### Computed transverse speed of sound, maximum zone-centre phonon frequency without LO shift and shear modulus of selected crystals of three elements

The table lists the transverse speed of sound, maximum zone-centre phonon frequency without LO shift and shear modulus of 15 crystals of three elements, calculated with MACE-MPA-0 in MACE.

\begin{tabular}{lrrr}
\hline
crystal & transverse speed of sound (km/s) & max. phonon at Γ, no LO shift (cm⁻¹) & shear modulus (GPa) \\
\hline
ZnSiN2 (R3m) & 4.3 & 966.5 & 86.7 \\
LuNbO4 (P2\_1) & 3.2 & 733.2 & 79.9 \\
Na3SbO4 (P-43n) & 2.3 & 716.2 & 17.7 \\
GaFe3C (Pm-3m) & 3.7 & 590.0 & 105.4 \\
TiTeO4 (Cmmm) & 3.4 & 574.4 & 60.5 \\
BaSiO3 (cubic perovskite) & 4.0 & 481.2 & 100.8 \\
Si5Sn2Pb (Cmm2) & 2.0 & 370.4 & 18.8 \\
Ni3PdSi8 (Cmmm) & 2.6 & 316.5 & 32.5 \\
Mg3Pd3P4 (P-43m) & 2.3 & 312.8 & 23.7 \\
Si2Ge3Sn (Imm2) & 2.6 & 297.4 & 30.6 \\
NiIr2Ru (P3m1) & 3.0 & 235.9 & 146.0 \\
In6SbAs5 (P3m1) & 1.9 & 209.2 & 18.9 \\
Ni2AgAu (Pmm2) & 1.9 & 205.8 & 44.2 \\
LaLuSe3 (Pnma) & 1.9 & 195.8 & 25.1 \\
Hf3SnSe8 (P2) & 1.7 & 195.5 & 19.5 \\
\hline
\end{tabular}

Of all entries, NiIr2Ru shows the highest shear modulus (146.0 GPa) and Na3SbO4 the lowest shear modulus (17.7 GPa). A higher transverse speed of sound mostly goes with a higher shear modulus in this table. Na3SbO4 has a higher transverse speed of sound than Ni2AgAu (2.3 km/s against 1.9 km/s). Its shear modulus is nevertheless lower: 17.7 GPa against 44.2 GPa. Likewise, ZnSiN2 has a higher transverse speed of sound than NiIr2Ru (4.3 km/s, 3.0 km/s), and still its shear modulus of 86.7 GPa is lower than the 146.0 GPa found for NiIr2Ru. The 3 crystals that contain tin have a mean shear modulus of 23.0 GPa, the others one of 61.8 GPa.